Density and volume per atom across crystals that contain germanium

The numbers in this table are calculated, not measured: density and volume per atom for 8 crystals that contain germanium, from RPBE runs in VASP. The mean atomic mass is not a calculated result. It follows directly from the formula.

```
crystal             density (g/cm³)  volume per atom (Å³)  mean atomic mass (u)
Os3Ge (Cu3Au type)            18.06                  14.8                   161
WGe (rock salt)               12.19                  17.5                   128
HfGe (CsCl type)              10.84                  19.2                   126
LaRhGe3 (I4mm)                 7.38                  20.7                    92
Zr3Ge (Fm-3m)                  6.88                  20.9                    87
CaPd2Ge2 (I4/mmm)              6.63                  19.9                    80
GaGe (zinc blende)             4.67                  25.3                    71
ScGe (Cmcm)                    4.91                  19.9                    59
```

Volume per atom and density tend to move in opposite directions here: where the volume per atom is larger, the density is mostly lower. Compare Zr3Ge with ScGe: volume per atom is 20.9 Å³ and 19.9 Å³, density is 6.88 g/cm³ and 4.91 g/cm³. So Zr3Ge has the larger volume per atom but the higher density. Zr3Ge ends up denser than ScGe even with more volume per atom. This is down to atomic mass, which averages 87 u for Zr3Ge and 59 u for ScGe. GaGe comes out with the largest volume per atom, 25.3 Å³. The smallest volume per atom belongs to Os3Ge, at 14.8 Å³. The RPBE volumes are usually a bit larger than measured ones, which means the densities are a bit too low.